Computed distance to the site's neighbours and change in volume per atom for point defects in crystals that contain titanium

I've put the distance to the site's neighbours and change in volume per atom of 21 point defects in crystals that contain titanium into the table below. The figures come from PET-OMat-S calculations run in UPET.

```
crystal      crystal structure                      defect  mean distance to neighbours (Å)  change in volume (%)
ZrHf2TiO8                P-4m2   N-doped, cell of 24 atoms                             2.00                  0.49
TiCrN2                  P4/mmm                      25% Fe                             2.13                  0.06
TiCo                 CsCl type  Rh-doped, cell of 32 atoms                             2.64                  1.02
HfTi3O8                   P2/m   V-doped, cell of 24 atoms                             1.98                  0.17
TiAl6Mo                   C2/m  Pb-doped, cell of 48 atoms                             2.96                  2.82
ScTi3Fe8                   R3m  Mo-doped, cell of 36 atoms                             2.48                  1.25
Ti2CN                     R-3m  Pb-doped, cell of 28 atoms                             2.28                  3.82
Ti2C                     Fd-3m                     6.25% S                             2.31                  1.37
TiPd2                   I4/mmm  Ni-doped, cell of 27 atoms                             2.89                 −0.98
Hf2Ti2CN3                  R3m                      25% Zr                             2.26                  0.41
Ti2NbVN4                  Pmmm                     12.5% H                             2.14                 −1.42
TiNb2Mo3                P4/mmm  Ta-doped, cell of 24 atoms                             2.79                 −0.02
Ti3Ta3Al2C4              P-3m1                    16.7% Ga                             2.99                 −0.10
TiPt3               Cu3Au type  Mo-doped, cell of 32 atoms                             2.79                  0.31
HfTiN2                  P4/nmm                     6.25% C                             2.23                  0.53
Ti5NbC3N3                   Cm                    11.1% Se                             2.43                  4.47
BaTiSe3                   P3m1                    5.56% As                             3.07                 −0.12
TiTaCoRu                  P4mm                      25% Ni                             2.84                 −0.06
Ti2GaN                P6_3/mmc                       25% C                             2.10                  1.24
Ti2Si3Ge                    C2  Zr-doped, cell of 36 atoms                             2.78                  1.54
Ti4Si3Ge                  Fmmm                    16.7% As                             2.87                  2.64
```

Of all the crystals here, BaTiSe3 with 5.56% As has the largest distance to the site's neighbours (3.07 Å) and V-doped HfTi3O8 the smallest (1.98 Å). Comparing change in volume per atom with distance to the site's neighbours across these crystals, I find no recognisable pattern. The 4 crystals that contain hafnium have a mean distance to the site's neighbours of 2.12 Å, compared with 2.62 Å for the rest. Although Ni-doped TiPd2 and Ti4Si3Ge with 16.7% As share nearly the same distance to the site's neighbours, 2.89 Å against 2.87 Å, the change in volume per atom of Ni-doped TiPd2 is −0.98 % and that of Ti4Si3Ge with 16.7% As is 2.64 %, a clear difference.